# Results for crystals of space group P3m1 that contain sulfur: lattice thermal conductivity at 300 K and lattice parameter a

Runs in VASP 6.6.1 with PBEsol gave the lattice thermal conductivity at 300 K and lattice parameter a of the 11 crystals of space group P3m1 that contain sulfur listed in the table.

```
crystal	lattice thermal conductivity at 300 K (W/(m K))	a (Å)
Zn3SeS2	18	3.85
Mg2SeS	14	4.12
MgCdS2	12	4.08
Zn3TeS2	10	3.96
Zn5CdSe2S4	9	3.90
Zn3Te2S	8	4.14
Zn4Te2SeS	8	4.09
Cd3Se2S	6	4.25
Cd3TeS2	5	4.27
Cd3HgS4	3	4.14
Hg4Te2SeS	1	4.43
```

The table showed a tendency for the lattice parameter a to be smaller in crystals whose lattice thermal conductivity at 300 K was higher. Mg2SeS and Zn5CdSe2S4 were one exception. Although Mg2SeS had the higher lattice thermal conductivity at 300 K (14 W/(m K), against 9 W/(m K) for Zn5CdSe2S4), its lattice parameter a of 4.12 Å was larger than the 3.90 Å of Zn5CdSe2S4. The lattice thermal conductivity at 300 K ranged from 1 W/(m K) for Hg4Te2SeS up to 18 W/(m K) for Zn3SeS2.

Not all of these crystals have necessarily been made. Some exist only on paper, and the calculations did not decide the question.